**Young's modulus, bulk modulus and transverse speed of sound for crystals that contain fluorine**

Below you will find 13 crystals that contain fluorine, each with its Young's modulus, bulk modulus and transverse speed of sound. These numbers were calculated, not measured: the method is PET-OMAD-S, and the program is UPET 0.3.1.

```json
[
  {"crystal": "SrF2 (fluorite)", "Young's modulus (GPa)": 91.76, "bulk modulus (GPa)": 74, "transverse speed of sound (km/s)": 2.848},
  {"crystal": "LiF (rock salt)", "Young's modulus (GPa)": 138.36, "bulk modulus (GPa)": 86, "transverse speed of sound (km/s)": 4.574},
  {"crystal": "BaClF (P4/nmm)", "Young's modulus (GPa)": 49.92, "bulk modulus (GPa)": 45, "transverse speed of sound (km/s)": 2.015},
  {"crystal": "Rb2NaRhF6 (Fm-3m)", "Young's modulus (GPa)": 58.12, "bulk modulus (GPa)": 42, "transverse speed of sound (km/s)": 2.262},
  {"crystal": "CaF2 (fluorite)", "Young's modulus (GPa)": 110.89, "bulk modulus (GPa)": 83, "transverse speed of sound (km/s)": 3.651},
  {"crystal": "KMgF3 (cubic perovskite)", "Young's modulus (GPa)": 113.72, "bulk modulus (GPa)": 72, "transverse speed of sound (km/s)": 3.824},
  {"crystal": "Na4IF3 (Pm-3m)", "Young's modulus (GPa)": 41.09, "bulk modulus (GPa)": 29, "transverse speed of sound (km/s)": 2.383},
  {"crystal": "SrPbF4 (P4/mmm)", "Young's modulus (GPa)": 67.38, "bulk modulus (GPa)": 74, "transverse speed of sound (km/s)": 2.005},
  {"crystal": "LuOF (R-3m)", "Young's modulus (GPa)": 237.29, "bulk modulus (GPa)": 133, "transverse speed of sound (km/s)": 3.283},
  {"crystal": "Cs2NaInF6 (Fm-3m)", "Young's modulus (GPa)": 51.42, "bulk modulus (GPa)": 37, "transverse speed of sound (km/s)": 2.031},
  {"crystal": "K4IF3 (Pm-3m)", "Young's modulus (GPa)": 28.53, "bulk modulus (GPa)": 20, "transverse speed of sound (km/s)": 2.120},
  {"crystal": "Na4HF3 (Pm-3m)", "Young's modulus (GPa)": 71.12, "bulk modulus (GPa)": 38, "transverse speed of sound (km/s)": 3.496},
  {"crystal": "CaPbF4 (P4/mmm)", "Young's modulus (GPa)": 78.00, "bulk modulus (GPa)": 77, "transverse speed of sound (km/s)": 2.228}
]
```

There is a tendency here: a higher transverse speed of sound usually goes along with a higher Young's modulus. Na4IF3 and SrPbF4 go against this. With 2.383 km/s, Na4IF3 has the higher transverse speed of sound (for SrPbF4 it is 2.005 km/s), but the Young's modulus of Na4IF3, 41.09 GPa, is lower than that of SrPbF4, 67.38 GPa. We find the same kind of exception for CaF2 and LuOF. With 3.651 km/s, CaF2 has the higher transverse speed of sound, while LuOF has 3.283 km/s. The Young's modulus of CaF2, however, is lower: 110.89 GPa against 237.29 GPa for LuOF. The highest transverse speed of sound belongs to LiF (4.574 km/s), and the lowest to SrPbF4 (2.005 km/s).